Here we report the maximum gap near the Fermi level and maximum atomic spin moment for 9 point defects in crystals that contain oxygen, all calculated with DD-r2SCANH using the unnamed code. All structures use geometries that r2SCAN relaxed beforehand.

| crystal | crystal structure | defect | max. gap near the Fermi level (eV) | max. spin moment of an atom (μB) |
|---|---|---|---|---|
| Ta2O5 | Cmmm | 25% Sn | 3.259 | 0.226 |
| Ag3SeNO3 | R3c | P-doped, cell of 32 atoms | 1.570 | 0.318 |
| WO3 | P6/mmm | 11.1% Ti | 1.155 | 0.440 |
| HfO2 | Pca2_1 | 12.5% Y | 5.322 | 0.499 |
| CaTiGeO5 | C2/c | Ta-doped, cell of 32 atoms | 3.756 | 0.608 |
| Ge2N2O | Cmc2_1 | In-doped, cell of 40 atoms | 2.994 | 0.660 |
| BaNiO2 | Cmcm | Cu-doped, cell of 32 atoms | 3.091 | 0.668 |
| MgO | rock salt | Pt-doped, cell of 54 atoms | 5.441 | 1.387 |
| CaFeSeO | Pnma | Fe interstitial, cell of 33 atoms | 0.945 | 3.394 |

The maximum atomic spin moment varies without any clear dependence on the maximum gap near the Fermi level. The Fe interstitial in CaFeSeO shows the smallest maximum gap near the Fermi level (0.945 eV), while Pt-doped MgO shows the largest (5.441 eV).